Here are the density, volume per atom and effective hole mass I calculated for 8 crystals that contain molybdenum, using rev-vdW-DF2 as implemented in Quantum ESPRESSO. I included the mean atomic mass, though it comes from the formula alone and not from the calculations.

```
crystal	structure	density (g/cm³)	volume per atom (Å³)	mean atomic mass (u)	hole mass (mₑ)
W3MoS8	Imm2	6.94	18.0	75.3	0.7
W2Mo2Te5Se3	P3m1	8.37	23.7	119.5	0.7
Mo2Se3S	Imm2	6.41	19.9	76.8	0.9
MoTeSe	Cm	7.25	23.1	100.8	1.2
Mo2TeSe3	P3m1	7.08	21.7	92.7	1.2
WMoTe4	Cm	8.48	25.8	131.7	1.5
WMoO6	Pmc2_1	6.13	12.7	47.0	1.7
Mo4Te5S3	Cm	6.84	22.6	93.2	1.9
```

The density follows the volume per atom fairly well, in the sense that crystals whose volume per atom is larger mostly have a higher density too. Mo2Se3S and W3MoS8 go against the trend. With a volume per atom of 19.9 Å³, Mo2Se3S lies above W3MoS8 at 18.0 Å³, while its density is lower, at 6.41 g/cm³ against 6.94 g/cm³.

To get the density, divide the mean atomic mass by the volume per atom. Taking the mass in u and the volume in Å³, the result times 1.6605 is the density in g/cm³. WMoTe4 comes out with the highest density in the table (8.48 g/cm³), and WMoO6 with the lowest density (6.13 g/cm³). Averaged over the 5 crystals that contain tellurium, the density is 7.60 g/cm³, compared with 6.49 g/cm³ for the rest.